## Calculated ionisation energy, mean nearest-neighbour distance and minimum direct gap of sheets that contain arsenic

Listed are 6 sheets that contain arsenic with their ionisation energy, mean nearest-neighbour distance and minimum direct gap, each calculated with r2SCAN+D3(BJ) in the unnamed code.

| crystal | form | ionisation energy (eV) | mean nearest-neighbour distance (Å) | minimum direct gap (eV) |
|---|---|---|---|---|
| GeAsSe | single layer | 5.924 | 2.3892 | 2.3 |
| AsSe2 | single layer | 5.475 | 2.3695 | 2.2 |
| Ge3As2P | single layer | 5.657 | 2.3877 | 2.0 |
| As2Se3 | 3 layers | 5.559 | 2.4019 | 1.9 |
| As2Te2S | turned 180°, Te over S | 4.916 | 2.7517 | 1.1 |
| As2Te3 | single layer | 4.810 | 2.6940 | 0.9 |

Of the crystals listed, GeAsSe has the largest minimum direct gap, at 2.3 eV, and As2Te3 the smallest minimum direct gap, at 0.9 eV. The ionisation energy and the minimum direct gap tend to increase together across the table. A counterexample is Ge3As2P, whose ionisation energy of 5.657 eV is higher than the 5.475 eV of AsSe2, while its minimum direct gap, 2.0 eV, is smaller than the 2.2 eV found for AsSe2. A mean minimum direct gap of 2.1 eV holds for the 3 crystals that contain selenium, and one of 1.3 eV for the others.